The table below lists the density of states near the Fermi level, maximum zone-centre phonon frequency without LO shift and lattice parameter a of 10 crystals with the cubic Laves structure, as calculated with PBE in VASP.

```
crystal,DOS within 0.2 eV of the Fermi level (states/eV per atom),"max. phonon at Γ, no LO shift (cm⁻¹)",a (Å)
TaV2,1.349,363.5,7.1340
MgZn2,0.252,266.8,7.3788
HfAl2,0.316,486.3,7.4688
ScAl2,0.608,459.7,7.5873
MgW2,1.037,227.1,7.6004
ZrW2,0.469,256.4,7.6574
Li2Mg,0.536,488.3,7.8091
YAl2,0.591,382.3,7.8737
LaAl2,0.646,312.7,8.1446
Hg2Bi,0.522,125.3,8.6875
```

For the crystals listed here, the lattice parameter a cannot be predicted from the density of states near the Fermi level in any clear way. Of the crystals listed, TaV2 has the highest density of states near the Fermi level (1.349 states/eV per atom), while MgZn2 has the lowest density of states near the Fermi level (0.252 states/eV per atom).